**Films that contain hydrogen compared by band gap, surface energy and ionisation energy**

Here we compare 11 films that contain hydrogen by their band gap, surface energy and ionisation energy. The values are not measured but calculated, with PBE in GPAW.

\begin{tabular}{lrrrrr}
\hline
crystal & crystal structure & film & band gap (eV) & surface energy (J/m²) & ionisation energy (eV) \\
\hline
NaHClF(11-20) & R3m & 6.1 Å & 4.8 & 0.13 & 6.801 \\
RbBH4(001) & F-43m & 17.4 Å & 5.7 & 0.08 & 6.544 \\
KBH4(110) & F-43m & 7.1 Å & 5.0 & 0.21 & 6.344 \\
CaMgH4(100) & P2\_1/m & 5.8 Å & 2.8 & 0.70 & 5.701 \\
LiCuHBr(11-20) & R3m & 5.6 Å & 2.4 & 0.09 & 5.139 \\
CaHCl(11-20) & P6\_3/mmc & 7.7 Å & 3.3 & 0.47 & 5.055 \\
BaHCl(100) & P4/nmm & 11.1 Å & 3.5 & 0.41 & 4.750 \\
RbNaHI(110) & P4mm & 9.2 Å & 3.1 & 0.07 & 4.568 \\
NaH(110) & rock salt & 6.8 Å & 2.9 & 0.45 & 4.248 \\
Sr2H3I(11-20) & P-3m1 & 6.4 Å & 2.7 & 0.40 & 3.942 \\
Cs2HF(11-20) & R-3m & 6.6 Å & 2.3 & 0.22 & 3.122 \\
\hline
\end{tabular}

There is a tendency for band gap and ionisation energy to go together: a larger band gap generally comes with a higher ionisation energy. Not every pair fits, however. For BaHCl(100) and CaMgH4(100) the band gap is 3.5 eV and 2.8 eV, and the ionisation energy is 4.750 eV and 5.701 eV, so the larger band gap here goes with the lower ionisation energy. Looking down the column for ionisation energy, we find the highest value for NaHClF(11-20) (6.801 eV) and the lowest for Cs2HF(11-20) (3.122 eV).